Minimum direct gap, electron affinity, ionisation energy and mean nearest-neighbour distance for a set of films with (0001) faces

Calculations with r2SCAN in GPAW give the minimum direct gap, electron affinity, ionisation energy and mean nearest-neighbour distance of the 12 films with (0001) faces listed here.

```
crystal         crystal structure                               film  minimum direct gap (eV)  electron affinity (eV)  ionisation energy (eV)  mean nearest-neighbour distance (Å)
Na3Bi(0001)              P6_3/mmc                             19.2 Å                     0.44                   2.420                   2.860                               3.1572
Na3Sb(0001)              P6_3/mmc                              9.5 Å                     1.05                   1.853                   2.899                               3.0848
HfC(0001)                P6_3/mmc                              4.6 Å                     1.28                   2.716                   3.901                               2.1556
GaAs(0001)                   R-3m                              6.7 Å                     1.64                   3.646                   4.752                               2.3799
Bi(0001)                     R-3m                              3.9 Å                     0.74                   4.103                   4.840                               3.0848
GaP(0001)                    R-3m                              6.4 Å                     2.39                   2.826                   5.045                               2.2606
Si2Ge2Br(0001)                  –  13 Å, H-capped, Br at the surface                     0.92                   4.959                   5.634                               2.3527
B6P(0001)                    R-3m                              7.9 Å                     1.50                   4.243                   5.699                               1.7251
Ge4Br(0001)                     –  13 Å, H-capped, Br at the surface                     0.17                   5.559                   5.728                               2.4072
Te(0001)                   P3_121                              6.0 Å                     0.99                   5.522                   5.849                               3.1041
Si2Ge2Cl(0001)                  –  13 Å, H-capped, Cl at the surface                     0.95                   5.402                   6.138                               2.2909
Si2Ge2F(0001)                   –   13 Å, H-capped, F at the surface                     0.89                   6.653                   7.418                               2.1283
```

- The highest ionisation energy in the table belongs to Si2Ge2F(0001) (7.418 eV), the lowest to Na3Bi(0001) (2.860 eV).
- As a rule, the crystals with the larger electron affinity are also those whose ionisation energy is higher.
- Ge4Br(0001) and Si2Ge2Cl(0001) go against this tendency. The electron affinity of Ge4Br(0001) is larger (5.559 eV against 5.402 eV), while its ionisation energy is lower: 5.728 eV against 6.138 eV.
- Of the crystals listed, 3 contain silicon. Their mean ionisation energy is 6.397 eV, while that of the others is 4.619 eV.